Below are elastic constant C12 and Poisson's ratio for 13 crystals that contain hafnium. They come from calculations with SevenNet-l3i5+D3(BJ), carried out in SevenNet 0.13.0.

```
crystal     structure  C12 (GPa)  Poisson's ratio
HfO2         P4_2/nmc      229.7           0.3374
Zr4HfO10       I4/mmm      227.5           0.3271
Hf2SiGeO8         I-4      189.3           0.3250
ZrHfSiGeO8        I-4      185.0           0.3292
ZrHfGe2O8         I-4      174.7           0.3263
HfSiC2         P6_3mc      122.7           0.3581
BaCaHf2O6      P4/mmm       83.4           0.2708
BaNaHfNbO6      F-43m       83.1           0.2651
Ba2Hf7S16         R-3       62.6           0.3224
Ba2Hf7Se16        R-3       45.4           0.3227
HfSnSe3S         P3m1       37.8           0.2803
HfS2        CdI2 type       33.9           0.2363
HfTiS4          P-3m1       31.4           0.2062
```

Of all entries, HfSiC2 shows the highest Poisson's ratio (0.3581) and HfTiS4 the lowest (0.2062). Crystals with a higher elastic constant C12 tend to have a higher Poisson's ratio as well, though not in every case. Compare Zr4HfO10 and HfSiC2: elastic constant C12 227.5 GPa and 122.7 GPa, Poisson's ratio 0.3271 and 0.3581. Here the crystal with the higher elastic constant C12 has the lower Poisson's ratio, against the trend. Among the 4 crystals that contain sulfur, the mean Poisson's ratio is 0.2613, compared with 0.3180 for the remaining ones.